# Calculated formation energy and mean nearest-neighbour distance of crystals of space group Cm that contain phosphorus

Using VASP, the formation energy and mean nearest-neighbour distance of 15 crystals of space group Cm that contain phosphorus were calculated with r2SCAN. The results are tabulated below. The mean atomic mass is not a calculated result. It follows directly from the chemical formula. Calculations of this kind leave open whether all of these crystals can be made, and some of them exist only on paper.

<table>
<tr><th>crystal</th><th>formation energy (eV/atom)</th><th>mean atomic mass (u)</th><th>mean nearest-neighbour distance (Å)</th></tr>
<tr><td>In2B3P2N3</td><td>-0.154</td><td>36.6</td><td>1.760</td></tr>
<tr><td>Au4AsP5</td><td>-0.166</td><td>101.8</td><td>2.276</td></tr>
<tr><td>Ag2SbPS6</td><td>-0.167</td><td>56.1</td><td>2.228</td></tr>
<tr><td>Ga3SbAs2P2</td><td>-0.179</td><td>67.8</td><td>2.417</td></tr>
<tr><td>In5SbAs3P</td><td>-0.342</td><td>95.2</td><td>2.631</td></tr>
<tr><td>AlIn3SbAsP2</td><td>-0.356</td><td>78.8</td><td>2.517</td></tr>
<tr><td>Al2In4SbP5</td><td>-0.380</td><td>65.8</td><td>2.484</td></tr>
<tr><td>B6AsP5</td><td>-0.420</td><td>24.6</td><td>1.965</td></tr>
<tr><td>Ga2InAsP2</td><td>-0.443</td><td>65.2</td><td>2.405</td></tr>
<tr><td>AlGa2In3P6</td><td>-0.450</td><td>58.1</td><td>2.409</td></tr>
<tr><td>Al2In4As3P3</td><td>-0.455</td><td>69.2</td><td>2.481</td></tr>
<tr><td>Ga6AsP5</td><td>-0.506</td><td>54.0</td><td>2.365</td></tr>
<tr><td>Al3SbPN</td><td>-0.588</td><td>41.3</td><td>2.119</td></tr>
<tr><td>Al5GaAs5P</td><td>-0.618</td><td>50.9</td><td>2.429</td></tr>
<tr><td>Zr2Hf4P5C</td><td>-1.338</td><td>88.6</td><td>2.487</td></tr>
</table>

In general, the mean nearest-neighbour distance is larger where the mean atomic mass is higher. An exception is seen for Au4AsP5 and Al2In4SbP5: Au4AsP5 has the higher mean atomic mass of the two (101.8 u against 65.8 u), yet its mean nearest-neighbour distance is smaller (2.276 Å against 2.484 Å). At the top of the range in mean nearest-neighbour distance stands In5SbAs3P with 2.631 Å. At the bottom stands In2B3P2N3 with 1.760 Å.